Calculated band gaps of crystals of the CsCl type

We calculate the band gaps of 7 crystals of the CsCl type with GLLB-SC in GPAW, and the following table reports the results. A relaxation with r2SCAN precedes these calculations and fixes the crystal structures. We derive the mean atomic mass from the formula alone, not from the calculations.

```
crystal	band gap (eV)	mean atomic mass (u)
CsBr	8.192	106.41
CsI	6.987	129.91
RbI	6.505	106.18
KI	6.324	83.00
TlCl	3.888	119.91
CsAu	3.033	164.94
InCl	2.281	75.13
```

For the band gap, CsBr marks the upper end of the table at 8.192 eV, and InCl marks the lower end at 2.281 eV. Across the table, the mean atomic mass and the band gap vary without a recognizable pattern. In the series KI 6.324 eV, RbI 6.505 eV, CsI 6.987 eV, one element descends its group and the band gap climbs with every substitution.